Using VASP, the band gaps on the k-point mesh of the 11 crystals that contain fluorine collected in this table were computed with r2SCAN. Before these calculations, the structures had been relaxed with PBE+U. Gaps under 0.1 eV are given as zero. No calculation is involved in the mean atomic mass, which follows from the composition given by the formula.

| crystal | mean atomic mass (u) | gap on the k-point mesh (eV) |
|---|---|---|
| Li4VF8 (P2) | 17.7 | 0.88 |
| Li4FeF7 (F-43m) | 18.0 | 2.92 |
| Li6VMn2F18 (P321) | 20.2 | 0.77 |
| TiMnO3F2 (P2_1/m) | 27.0 | 0.00 |
| Na2Co2O3F2 (C2) | 27.8 | 0.54 |
| K4FeNi3F12 (Cmmm) | 30.8 | 0.00 |
| RbKCo2F8 (Pmmn) | 32.9 | 1.34 |
| Li2FeHgF7 (Imma) | 36.7 | 2.31 |
| Ni3AgF7 (Imma) | 37.9 | 1.46 |
| K2CrAuF8 (Immm) | 39.9 | 0.58 |
| MnTl2F4 (P4_122) | 77.1 | 2.31 |

A similar mean atomic mass does not guarantee a similar band gap on the k-point mesh: Li4VF8 and Li4FeF7 have 17.7 u and 18.0 u, respectively, but 0.88 eV and 2.92 eV. Here the mean atomic mass and the band gap on the k-point mesh appear to be largely unrelated.

These calculations do not establish that all of the crystals can be made, and some of them exist only on paper.